Comparing formation energy, band gap and mean nearest-neighbour distance across crystals that contain calcium

Here we look at 7 crystals that contain calcium. Their formation energy, band gap and mean nearest-neighbour distance were calculated with revPBE, using ABINIT, and are given in the table. We did not need any calculation for the mean atomic mass, because it comes straight from the formula. The band gaps here come from revPBE, which usually gives values smaller than measured ones.

```
crystal         structure  formation energy (eV/atom)  mean atomic mass (u)  band gap (eV)  mean nearest-neighbour distance (Å)
CaTiO3   cubic perovskite                     -2.9160                 27.19          1.920                                 2.11
CaPbS2             P4/mmm                     -1.2812                 77.85          0.902                                 2.96
CaPbSe2            P4/mmm                     -1.2449                101.31          0.861                                 3.08
CaPbTe2            P4/mmm                     -1.0329                125.62          1.140                                 3.27
CaSi2                R-3m                     -0.3648                 32.08          0.000                                 2.62
CaSi2           CdI2 type                     -0.3440                 32.08          0.000                                 2.63
CaSi2              P6/mmm                     -0.2768                 32.08          0.000                                 2.65
```

Looking at the formation energy, the two ends are CaSi2 (P6/mmm) (-0.2768 eV/atom) and CaTiO3 (-2.9160 eV/atom). In general, the band gap goes down as the formation energy goes up, although not in every case.

CaPbTe2 and CaPbS2 depart from this pattern. The formation energy is higher for CaPbTe2 (-1.0329 eV/atom) than for CaPbS2 (-1.2812 eV/atom), yet the band gap of CaPbTe2, at 1.140 eV, is larger than the 0.902 eV found for CaPbS2. We can follow a single element down its group in CaPbS2 -1.2812 eV/atom, CaPbSe2 -1.2449 eV/atom, CaPbTe2 -1.0329 eV/atom. The formation energy increases at each step. The 3 crystals that contain silicon have a mean formation energy of -0.3285 eV/atom, compared with -1.6187 eV/atom for the others.